Calculations with r2SCAN+rVV10, carried out in VASP 6.6.1, provide the mean nearest-neighbour distance and formation energy of the 9 crystals that contain silver listed below.

| crystal | structure | mean nearest-neighbour distance (Å) | formation energy (eV/atom) |
|---|---|---|---|
| MgAgBO3 | P6_3/mmc | 1.69 | −2.17 |
| ScAgS2 | P-42_1m | 2.54 | −1.45 |
| ScAgBr4 | P2/m | 2.68 | −1.62 |
| CaAgP | P-62m | 2.75 | −0.87 |
| Ca3Ag3AsP2 | P-62m | 2.77 | −0.88 |
| CuAg2Sn | Heusler | 2.82 | 0.14 |
| NbAg | R-3m | 2.82 | 0.32 |
| Ag3Ru | Cu3Au type | 2.84 | 0.60 |
| AgBiTe2 | R3m | 2.88 | 0.00 |

The largest mean nearest-neighbour distance in the table belongs to AgBiTe2 (2.88 Å). The smallest belongs to MgAgBO3 (1.69 Å). As a rule, though not without exceptions, the crystals with the higher formation energy are also those with the larger mean nearest-neighbour distance. The tendency is not followed by NbAg and AgBiTe2. Here NbAg has the higher formation energy, 0.32 eV/atom compared with 0.00 eV/atom, while its mean nearest-neighbour distance of 2.82 Å is smaller than the value of 2.88 Å for AgBiTe2.